Using PySCF with B3LYP, we computed the band gaps of 16 crystals that contain selenium. The table gives the values. Structure relaxation had been done in advance, with PBEsol. The column for mean atomic mass came from the formula alone, not from the calculations.

```json
[
  {"crystal": "Zn4SeS3", "structure": "Pm", "band gap (eV)": 3.251, "mean atomic mass (u)": 54.58},
  {"crystal": "K3BaSe2Cl", "structure": "P4/mmm", "band gap (eV)": 2.110, "mean atomic mass (u)": 64.00},
  {"crystal": "ZnSe", "structure": "zinc blende", "band gap (eV)": 2.628, "mean atomic mass (u)": 72.18},
  {"crystal": "ScAgSe2", "structure": "P-3m1", "band gap (eV)": 1.687, "mean atomic mass (u)": 77.69},
  {"crystal": "ZnCdSe2", "structure": "P3m1", "band gap (eV)": 1.934, "mean atomic mass (u)": 83.93},
  {"crystal": "Y2CdSe4", "structure": "P3m1", "band gap (eV)": 1.480, "mean atomic mass (u)": 86.59},
  {"crystal": "Cd3HgSe2S2", "structure": "Pmm2", "band gap (eV)": 1.529, "mean atomic mass (u)": 94.99},
  {"crystal": "ZnCdTeSe", "structure": "Pmm2", "band gap (eV)": 1.773, "mean atomic mass (u)": 96.09},
  {"crystal": "Cd2HgSe3", "structure": "P3m1", "band gap (eV)": 0.988, "mean atomic mass (u)": 110.39},
  {"crystal": "Zn2HgTe2Se", "structure": "P3m1", "band gap (eV)": 0.824, "mean atomic mass (u)": 110.92},
  {"crystal": "HgCdSe2", "structure": "P3m1", "band gap (eV)": 0.791, "mean atomic mass (u)": 117.74},
  {"crystal": "CdHg2Se3", "structure": "Imm2", "band gap (eV)": 0.351, "mean atomic mass (u)": 125.08},
  {"crystal": "Pb4SeS3", "structure": "Pm", "band gap (eV)": 1.365, "mean atomic mass (u)": 125.49},
  {"crystal": "HgSe", "structure": "zinc blende", "band gap (eV)": 0.000, "mean atomic mass (u)": 139.78},
  {"crystal": "Pb4Te2SeS", "structure": "R3m", "band gap (eV)": 1.538, "mean atomic mass (u)": 149.38},
  {"crystal": "Pb2TeSe", "structure": "R-3m", "band gap (eV)": 1.483, "mean atomic mass (u)": 155.24}
]
```

The mean atomic mass and the band gap mostly moved in opposite directions: where the mean atomic mass was higher, the band gap was usually smaller. Pb4Te2SeS and Cd2HgSe3 went against the tendency. The mean atomic mass was higher for Pb4Te2SeS (149.38 u) than for Cd2HgSe3 (110.39 u), while the band gap of Pb4Te2SeS (1.538 eV) was larger than that of Cd2HgSe3 (0.988 eV). The band gap was largest for Zn4SeS3 (3.251 eV) and smallest for HgSe (0.000 eV).